### Effective hole mass and minimum direct gap of crystals of space group R3m

For 8 crystals of space group R3m, the effective hole mass and minimum direct gap were calculated with PBE+D3. The calculations were run in Quantum ESPRESSO, and the results are collected in the table below. The geometries used here come from an earlier relaxation with PBEsol.

\begin{tabular}{lrr}
\hline
crystal & hole mass (mₑ) & minimum direct gap (eV) \\
\hline
Al3In4As4P3 & 0.160 & 0.50 \\
Cd5SeS4 & 0.320 & 0.75 \\
Al2GaIn2N5 & 0.449 & 0.76 \\
Zn3Cd2Se2S3 & 0.355 & 0.85 \\
GaAlP2 & 0.268 & 1.88 \\
Zn3Be2Se2S3 & 0.465 & 2.11 \\
NaAgBrCl & 1.141 & 2.36 \\
SiC & 0.618 & 3.27 \\
\hline
\end{tabular}

Crystals with a larger effective hole mass tend to have a larger minimum direct gap as well. Al2GaIn2N5 and GaAlP2 run against this tendency. Al2GaIn2N5 has the larger effective hole mass (0.449 mₑ against 0.268 mₑ), yet its minimum direct gap is smaller (0.76 eV against 1.88 eV).